In this experiment 18 crystals of four elements were calculated with PBEsol in the unnamed plane-wave code, and their elastic constant C13 and Debye temperature are set out below.

| crystal | structure | C13 (GPa) | elastic Debye temperature (K) |
|---|---|---|---|
| TaWMo2N2 | P4mm | 211.02 | 510.4 |
| Ti3Mo3C2N4 | P-3m1 | 203.20 | 732.5 |
| ZrTiNb2N4 | I-4m2 | 125.71 | 698.2 |
| ZrHfNb2N4 | I-4m2 | 121.09 | 578.1 |
| TiTa2VC4 | P4/mmm | 117.34 | 717.1 |
| HfTiNbN3 | I4mm | 112.78 | 623.5 |
| TaVCN | P-6m2 | 108.73 | 494.5 |
| HfTiCN | P4mm | 106.25 | 673.5 |
| Ca2SiGeN4 | I-4 | 99.74 | 583.0 |
| Ba2ScSbO6 | P4/mmm | 74.57 | 525.1 |
| Be2GaCuS4 | I-42m | 72.28 | 487.0 |
| Ti2Al9Ni2Cu2 | P3m1 | 61.23 | 517.9 |
| CdSnSeS | R3m | 51.05 | 235.3 |
| Ca2AlAgS4 | I-42m | 47.84 | 153.2 |
| InHgPSe | R3m | 39.62 | 206.0 |
| MgCdSeS | P3m1 | 38.49 | 225.6 |
| Mn2FeAs6C6 | P-31m | 19.90 | 147.5 |
| Li4Ag2PbBi | R3m | 19.60 | 204.4 |

No crystal in the table exceeds TaWMo2N2 in elastic constant C13 (211.02 GPa), and none falls below Li4Ag2PbBi (19.60 GPa). Sorting the table by Debye temperature shows the elastic constant C13 increasing for the most part. The tendency fails for HfTiCN relative to TaWMo2N2: the Debye temperature is higher for HfTiCN (673.5 K, as against 510.4 K), whereas the elastic constant C13 is lower (106.25 GPa, as against 211.02 GPa). Ba2ScSbO6 and TaVCN likewise depart from the tendency. With 525.1 K against 494.5 K, Ba2ScSbO6 has the higher Debye temperature, but its elastic constant C13 (74.57 GPa) is lower than that of TaVCN (108.73 GPa). Averaged over the 8 crystals that contain nitrogen, the elastic constant C13 is 136.06 GPa, against 54.19 GPa for the others. TaWMo2N2 and Ti2Al9Ni2Cu2 are close in Debye temperature, at 510.4 K and 517.9 K, yet distinctly apart in elastic constant C13, at 211.02 GPa and 61.23 GPa.